For 12 crystals of space group Imm2 that contain antimony I calculated the lattice parameter a and shear modulus with MACE-MPA-0, using MACE 0.3.16. The results are in the table below.

```
crystal      a (Å)  shear modulus (GPa)
BaSrSb      5.1139                   16
K2La2Sb2O   4.9269                   17
La2Tl2Sb2O  4.6353                    8
In3SbAs2    4.4867                   18
AlIn2SbP2   4.2276                   27
AlGa2SbAs2  4.1671                   28
Al3SbAs2    4.1415                   30
Al3SbAsP    4.0789                   34
Ga3SbAsP    4.0651                   32
Al3SbP2     4.0144                   38
B3SbAsP     3.4009                   63
B3SbP2      3.3209                   63
```

I find a steady drop in shear modulus along B3SbAsP 63 GPa, Al3SbAsP 34 GPa, Ga3SbAsP 32 GPa, as one element moves down its group. Sorting by lattice parameter a puts the crystals roughly, but not exactly, in order of falling shear modulus. BaSrSb does not fit the trend. Compared with La2Tl2Sb2O, its lattice parameter a is larger (5.1139 Å against 4.6353 Å), while its shear modulus is higher (16 GPa against 8 GPa). Of the entries, 6 contain phosphorus. Their mean shear modulus is 43 GPa, while the other crystals come to 20 GPa.